The defect formation energy, maximum shift of a host atom and gap between filled and empty levels of 11 point defects in crystals that contain selenium are listed in the table below. All values were calculated with PBEsol in the unnamed code.

```
crystal,crystal structure,defect,defect formation energy (eV),max. shift of a host atom (Å),gap between filled and empty levels (eV)
Zn2SeS,P3m1,"S-on-Se antisite (site 1 of 2), cell of 32 atoms",-0.3,0.1,1.47
NaCrSe2,R-3m,"Cr vacancy, cell of 27 atoms",2.7,0.2,0.00
Pt2TeSe3,–,"Pt-on-Te antisite, sheet, cell of 24 atoms",1.2,0.2,0.27
VSeO4,P2_1/c,"O vacancy (next to 1 Se and 2 V), cell of 47 atoms",3.4,0.2,0.19
MgAlGaSe4,I-4,"Se-on-Mg antisite, cell of 35 atoms",3.7,0.3,1.26
MgZn6Te2Se5,R3m,"Zn vacancy (site 2 of 6), cell of 41 atoms",1.6,0.3,0.00
MgZn4Se4S,R3m,"Se vacancy (site 1 of 4), cell of 29 atoms",3.3,0.4,1.30
Sb4Te2SeS3,–,"Te vacancy (6-fold site), sheet, cell of 19 atoms",1.4,0.5,0.00
Ba3In2SeO5,P4/mmm,"Cu interstitial, cell of 34 atoms",1.8,0.6,0.00
Zn3Hg2Se5,Imm2,"Se interstitial, cell of 31 atoms",1.7,1.3,0.00
HgCdSe2,Cm,"Se vacancy (site 4 of 6), cell of 23 atoms",1.7,1.6,0.49
```

No clear relation between maximum shift of a host atom and defect formation energy is apparent in this table. Values of the defect formation energy range from -0.3 eV for the S-on-Se antisite in Zn2SeS to 3.7 eV for the Se-on-Mg antisite in MgAlGaSe4. Only neutral defects are considered, with energies referred to the pure elements as the source and sink of atoms.